The table below lists the ionisation energy, electron affinity and minimum direct gap of 8 sheets that contain selenium, all of which were calculated with HSE06@PBE in GPAW. The crystal structures were taken from an earlier relaxation with r2SCAN.

| crystal | ionisation energy (eV) | electron affinity (eV) | minimum direct gap (eV) |
|---|---|---|---|
| BiSb3Te3Se3 | 5.4 | 4.470 | 1.3 |
| Sb2AsPSe8 | 5.6 | 4.506 | 1.1 |
| GeBiSbSe4 | 5.7 | 4.625 | 1.2 |
| W2SeS3 | 5.7 | 3.485 | 2.2 |
| ZrHfSe4 | 6.1 | 4.656 | 1.5 |
| GeAsSe | 6.2 | 3.486 | 2.7 |
| SnAsSe | 6.2 | 3.820 | 2.5 |
| Zr3TeSeS4 | 6.3 | 4.658 | 2.2 |

At the upper end of the minimum direct gap values stands GeAsSe with 2.7 eV, and at the lower end stands Sb2AsPSe8 with 1.1 eV. Crystals with a higher ionisation energy tend to have a larger minimum direct gap as well, although the trend is not strict. One pair that departs from this trend is ZrHfSe4 and W2SeS3. Although the ionisation energy of ZrHfSe4 is higher (6.1 eV compared with 5.7 eV), its minimum direct gap of 1.5 eV is smaller than the 2.2 eV found for W2SeS3. For the 3 crystals that contain antimony, the mean minimum direct gap is 1.2 eV, and for all other crystals in the table it is 2.2 eV.